Collected here are the densities of states near the Fermi level of 17 crystals of space group P2_1/m, as obtained from LDA calculations in FLEUR. Relaxed structures were taken from a prior step with PBEsol. The mean atomic mass follows from the chemical formula alone and is not a result of the calculations.

\begin{tabular}{lrr}
\hline
crystal & DOS within 0.2 eV of the Fermi level (states/eV per atom) & mean atomic mass (u) \\
\hline
ZrTaSi2 & 0.463 & 82 \\
In2BiSb & 0.281 & 140 \\
NiIrGe2 & 0.282 & 99 \\
NiPdGe2 & 0.352 & 78 \\
TiPdSi2 & 0.337 & 53 \\
Pd3Ir & 1.549 & 128 \\
ZrHfCN & 0.257 & 74 \\
MgSb2 & 0.331 & 89 \\
HfTiSi2 & 0.274 & 71 \\
NiPtGe2 & 0.353 & 100 \\
PdPtSi2 & 0.237 & 89 \\
Si3Sn & 0.200 & 51 \\
TiIrSi2 & 0.547 & 74 \\
NiPdSi2 & 0.310 & 55 \\
ZrTiSi2 & 0.300 & 49 \\
ZrHfSi2 & 0.249 & 81 \\
ZrVSi2 & 0.637 & 50 \\
\hline
\end{tabular}

Comparing mean atomic mass with density of states near the Fermi level across the table reveals no clear pattern. Taken on their own, the 3 crystals that contain iridium give a mean density of states near the Fermi level of 0.793 states/eV per atom, against 0.327 states/eV per atom for the rest.